### Computed effective electron mass and band gap of crystals of space group P4/mmm

We run VASP 6.6.1 with r2SCAN+rVV10 on 10 crystals of space group P4/mmm and report their calculated effective electron mass and band gap in the table. The structures come from a prior relaxation with PBEsol. The mean atomic mass does not come from the calculations but follows from the formula.

```
crystal     mean atomic mass (u)  electron mass (mₑ)  band gap (eV)
Tl2BrF                     126.9                0.41          1.471
BaSr2Ti3O9                  40.0                0.60          2.255
LuAl2BiO6                   53.4                0.35          2.936
Ba2HfPbO6                   75.6                0.21          0.883
BaSr2Zr3O9                  48.7                0.51          3.819
Cs2TaNbO6                   63.6                0.44          1.723
Sr2HfPbO6                   65.7                0.24          1.203
InTlI2                     143.2                0.27          1.133
BaSrTi2O6                   41.7                0.60          2.213
BaSr2Hf3O9                  66.1                0.48          4.267
```

- Crystals with a larger effective electron mass mostly have a lower mean atomic mass.
- Tl2BrF and Sr2HfPbO6 run against this tendency: Tl2BrF has the larger effective electron mass of the two (0.41 mₑ against 0.24 mₑ), yet its mean atomic mass, 126.9 u, is higher than that of Sr2HfPbO6, 65.7 u.
- BaSr2Hf3O9 and LuAl2BiO6 likewise break the pattern. BaSr2Hf3O9 shows the larger effective electron mass, 0.48 mₑ compared with 0.35 mₑ, but its mean atomic mass is higher, at 66.1 u compared with 53.4 u for LuAl2BiO6.
- In BaSr2Ti3O9 0.60 mₑ, BaSr2Zr3O9 0.51 mₑ, BaSr2Hf3O9 0.48 mₑ, each step down the group lowers the effective electron mass.
- For the 5 crystals that contain strontium, the mean effective electron mass is 0.49 mₑ, while the remaining crystals average 0.34 mₑ.

Some of these crystals exist only on paper, and calculations like these do not reveal whether every one of them can be made.